Listed below are 8 crystals of two elements with their degree of spin polarisation near the Fermi level and Fermi velocity. All values were computed with r2SCAN using the unnamed code.

```
crystal  structure  degree of spin polarisation (%)  mean Fermi velocity (×10⁵ m/s)
MnAu2       I4/mmm                               13                             8.7
MnHg     CsCl type                               36                             8.4
MnB2        P6/mmm                               48                             3.5
FeCo2       I4/mmm                               63                             4.4
CoCu     CsCl type                               66                             3.8
CoPd          C2/m                               72                             3.4
CrN      rock salt                               72                             2.6
FeO      rock salt                              100                             3.4
```

A higher degree of spin polarisation near the Fermi level generally goes with a lower Fermi velocity. FeO and CrN depart from this. FeO has the higher degree of spin polarisation near the Fermi level (100 % against 72 %), yet its Fermi velocity is higher (3.4 ×10⁵ m/s against 2.6 ×10⁵ m/s). Crystals that contain manganese, 3 in number, show a mean Fermi velocity of 6.9 ×10⁵ m/s, while the others show 3.5 ×10⁵ m/s. MnAu2 shows the highest Fermi velocity of the set, 8.7 ×10⁵ m/s, and CrN the lowest, 2.6 ×10⁵ m/s.